## Poisson's ratio, minimum optical phonon frequency and lattice parameter a of crystals with the Heusler structure that contain ruthenium

Poisson's ratio, minimum optical phonon frequency and lattice parameter a of 10 crystals with the Heusler structure that contain ruthenium, from MACE-MPA-0 calculations in MACE.

| crystal | Poisson's ratio | min. optical phonon at Γ (cm⁻¹) | a (Å) |
|---|---|---|---|
| CoRu2Sn | 0.33 | 125.2 | 6.1606 |
| TaAgRu2 | 0.37 | 101.1 | 6.3085 |
| TiAlRu2 | 0.28 | 199.6 | 6.1093 |
| VRuGe2 | 0.44 | 59.3 | 6.1005 |
| LiCrRu2 | 0.31 | 118.4 | 5.8169 |
| TaAlRu2 | 0.29 | 177.6 | 6.1815 |
| AlRu2Mo | 0.38 | 107.0 | 6.1143 |
| RuWGe2 | 0.41 | 64.2 | 6.1720 |
| Zn2RhRu | 0.29 | 111.3 | 6.0571 |
| LiZn2Ru | 0.34 | 141.3 | 6.0455 |

Where Poisson's ratio is higher, minimum optical phonon frequency is mostly lower. Against the trend, LiZn2Ru has a higher Poisson's ratio than Zn2RhRu, 0.34 against 0.29, while its minimum optical phonon frequency of 141.3 cm⁻¹ is higher than the 111.3 cm⁻¹ of Zn2RhRu. Averaged over the 3 crystals that contain aluminium, minimum optical phonon frequency is 161.4 cm⁻¹. The remaining crystals average 103.0 cm⁻¹. TiAlRu2 has the highest minimum optical phonon frequency (199.6 cm⁻¹), and VRuGe2 has the lowest minimum optical phonon frequency (59.3 cm⁻¹).